Calculations with HSE06+D3(BJ) in VASP 6.6.1 give the band gaps of the 13 crystals that contain magnesium listed below. The crystal structures had been relaxed with PBE before these calculations. No calculation enters the mean atomic mass, which is fixed by the formula of each crystal.

| crystal | mean atomic mass (u) | band gap (eV) |
|---|---|---|
| Mg3ZnHg2Te6 (P3m1) | 108.76 | 1.15 |
| Mg2ZnHgTe3Se (Aem2) | 97.04 | 1.63 |
| Na2MgPb (P6_3/mmc) | 69.37 | 0.00 |
| MgPbO2 (P4/nmm) | 65.88 | 2.77 |
| MgSn5O6 (Cm) | 59.49 | 1.83 |
| Mg6Te3SeS2 (P-62m) | 55.98 | 1.81 |
| Mg3Zn3P4 (P-43m) | 39.30 | 1.49 |
| Mg2SiSnN4 (I-4) | 31.43 | 3.27 |
| Mg3ZnO4 (C2/m) | 25.29 | 4.81 |
| MgO (rock salt) | 20.15 | 6.15 |
| MgSiN2 (Pna2_1) | 20.10 | 5.38 |
| Mg2SiO4 (spinel) | 20.10 | 6.62 |
| CaMgH4 (P2_1/m) | 11.40 | 3.32 |

The band gap ranges from 0.00 eV for Na2MgPb to 6.62 eV for Mg2SiO4. Crystals with a larger band gap mostly have a lower mean atomic mass. MgPbO2 and Mg3Zn3P4 go against the tendency. With 2.77 eV against 1.49 eV, the band gap of MgPbO2 is larger, while its mean atomic mass, 65.88 u, is higher than that of Mg3Zn3P4, 39.30 u. For the band gap, the mean is 5.09 eV over the 3 crystals that contain silicon and 2.50 eV over all others.